# Computed densities of states near the Fermi level of crystals that contain sulfur

Calculations with LDA in SIESTA 5.4.2 gave the densities of states near the Fermi level shown here. The table contains 10 crystals that contain sulfur. Before these calculations, all structures were relaxed with PBE+D3(BJ). The mean atomic mass was taken from the formula, not from the calculations.

```
crystal    structure  mean atomic mass (u)  DOS within 0.2 eV of the Fermi level (states/eV per atom)
TiNbSnS6        P3m1                 50.20                                                       0.30
NbMoS4         P-6m2                 52.85                                                       0.43
ZrGeSeS3        P3m1                 56.50                                                       0.12
VWS4           P-6m2                 60.50                                                       0.50
NbWS4          P-6m2                 67.50                                                       0.42
TiMoTe2S2       P3m1                 77.19                                                       0.45
TiPtSe2S2       P3m1                 77.50                                                       0.31
TaWS4          P-6m2                 82.17                                                       0.39
Sn3TeSe4S       P3m1                 92.41                                                       0.19
TaWSe2S2        P3m1                 97.81                                                       0.44
```

Among these crystals, the density of states near the Fermi level is highest for VWS4 (0.50 states/eV per atom). It is lowest for ZrGeSeS3 (0.12 states/eV per atom). The mean atomic mass varies without a clear pattern when the crystals are compared by density of states near the Fermi level. In the series VWS4 0.50 states/eV per atom, NbWS4 0.42 states/eV per atom, TaWS4 0.39 states/eV per atom, only one element changes, moving down its group. The density of states near the Fermi level decreases every time.